The table below lists the maximum atomic spin moments of 14 crystals that contain oxygen, calculated with LDA in CP2K 2026.2. The geometries come from an earlier relaxation with PBE. No calculation was needed for the mean atomic mass, which is obtained from the formula.

```
crystal,max. spin moment of an atom (μB),mean atomic mass (u)
AlInCu2O4 (P3m1),0.000,41.6
VO2 (rutile),1.120,27.6
VO2 (I4/m),1.124,27.6
La4NiS6O (P6_3mc),1.138,68.6
AlNi2SbO6 (R3),1.410,36.2
NiSb2O4 (P4_2/mbc),1.531,52.3
V3O4 (Fd-3m),1.819,31.0
Mn3MoO8 (P2/m),2.800,32.4
TiFeBi2O6 (Amm2),3.678,61.8
FeGeO3 (C2/c),3.694,35.3
FeAsO3 (R3m),3.910,35.8
FeAgO2 (Cmcm),3.910,48.9
La4Al3FeO12 (Im-3m),4.058,44.2
Mn2ZnO4 (Imma),4.476,34.2
```

For this set of crystals, the maximum atomic spin moment neither rises nor falls consistently with the mean atomic mass. Compare AlNi2SbO6 and FeAsO3. Their mean atomic masses are close, 36.2 u and 35.8 u, yet their maximum atomic spin moments are not: 1.410 μB for AlNi2SbO6 against 3.910 μB for FeAsO3.